## Table of elastic constant C44, isotopically pure lattice thermal conductivity at 300 K, elastic constant C12 and formation energy for crystals of space group I-4m2

Calculated quantities: elastic constant C44, isotopically pure lattice thermal conductivity at 300 K, elastic constant C12 and formation energy. Set: 9 crystals of space group I-4m2. Method: PET-OMAD-S. Program: UPET.

| crystal | C44 (GPa) | lattice thermal conductivity at 300 K, single isotopes (W/(m K)) | C12 (GPa) | formation energy (eV/atom) |
|---|---|---|---|---|
| Al2GaN3 | 154.81 | 115 | 57 | -1.18 |
| Mg2Zn2CdTe5 | 20.37 | 6 | 21 | -0.56 |
| Al3As2P | 48.95 | 41 | 31 | -0.47 |
| AlGa2As3 | 48.36 | 27 | 24 | -0.35 |
| Ga2InP3 | 47.59 | 44 | 31 | -0.32 |
| AlGa2SbP2 | 46.26 | 18 | 31 | -0.31 |
| AlIn2SbP2 | 23.11 | 10 | 38 | -0.22 |
| In2CuAsTe2 | 28.17 | 8 | 26 | -0.21 |
| AlB2AsP2 | 87.09 | 110 | 44 | -0.18 |

Formation energy ranges from -1.18 eV/atom for Al2GaN3 to -0.18 eV/atom for AlB2AsP2. From these data, no systematic connection between elastic constant C44 and formation energy can be stated. Mean formation energy: -0.30 eV/atom for the 5 crystals that contain phosphorus, -0.57 eV/atom for the remaining crystals.